The table lists effective electron mass, minimum direct gap and lattice parameter a for 7 crystals of space group P3m1 that contain sulfur. We compute all values with PBE+D3(BJ) in VASP.

| crystal | electron mass (mₑ) | minimum direct gap (eV) | a (Å) |
|---|---|---|---|
| Al2Tl2Se3S | 0.1 | 0.628 | 3.8721 |
| Zn4TeSe2S | 0.1 | 0.403 | 4.0214 |
| Sn4Se5S3 | 0.3 | 0.798 | 3.7545 |
| W2TeS3 | 0.4 | 1.092 | 3.2338 |
| ZrSn2Se5S | 0.4 | 0.807 | 3.7847 |
| AlGa2InS4 | 0.7 | 1.560 | 3.6410 |
| WMo3TeS7 | 0.7 | 1.164 | 3.1895 |

The lattice parameter a spans from 3.1895 Å for WMo3TeS7 to 4.0214 Å for Zn4TeSe2S. The minimum direct gap and the lattice parameter a tend to move in opposite directions: a larger minimum direct gap usually comes with a smaller lattice parameter a.

ZrSn2Se5S and Sn4Se5S3 do not fit the tendency. With the larger minimum direct gap (0.807 eV against 0.798 eV), ZrSn2Se5S still has the larger lattice parameter a (3.7847 Å against 3.7545 Å). Mean lattice parameter a: 3.8582 Å for the 4 crystals that contain selenium, 3.3548 Å for all others.